## Surface energy and mean nearest-neighbour distance of films with (001) faces that contain tin

This entry collects 12 films with (001) faces that contain tin. For each one I list the surface energy and mean nearest-neighbour distance, calculated in the unnamed code at the r2SCAN level.

| crystal | crystal structure | film | surface energy (J/m²) | mean nearest-neighbour distance (Å) |
|---|---|---|---|---|
| InAuSn(001) | C2/m | 17.4 Å | 0.382 | 2.82 |
| AuSn4(001) | Ccce | 6.5 Å | 0.431 | 2.70 |
| CuAgSn(001) | I4/mmm | 12.8 Å | 0.506 | 2.70 |
| AuSnSb(001) | P2_13 | 10.0 Å | 0.439 | 2.70 |
| CaRu4Sn6(001) | I-42m | 14.7 Å | 1.475 | 2.67 |
| PtSn4(001) | Ccce | 6.4 Å | 0.631 | 2.65 |
| Cu3Sn(001) | Pmmn | 14.3 Å | 0.892 | 2.59 |
| Ni3Sn2(001) | Pnma | 8.2 Å | 1.262 | 2.50 |
| IrSnSe(001) | P2_1/c | 8.9 Å | 1.048 | 2.48 |
| SnO2(001) | Pbcn | 5.2 Å | 1.567 | 2.00 |
| ZnSnO3(001) | C2/m | 11.8 Å | 0.787 | 1.94 |
| Ge2SnO6(001) | C2/c | 10.6 Å | 1.499 | 1.79 |

I get the smallest mean nearest-neighbour distance for Ge2SnO6(001) (1.79 Å) and the largest mean nearest-neighbour distance for InAuSn(001) (2.82 Å). I see a tendency for the surface energy to be lower where the mean nearest-neighbour distance is larger. Compare CaRu4Sn6(001) and ZnSnO3(001). The mean nearest-neighbour distance of CaRu4Sn6(001) is larger (2.67 Å against 1.94 Å), and still its surface energy is higher (1.475 J/m² against 0.787 J/m²). Similar mean nearest-neighbour distance, different surface energy: AuSn4(001) has 2.70 Å and 0.431 J/m², CaRu4Sn6(001) has 2.67 Å and 1.475 J/m².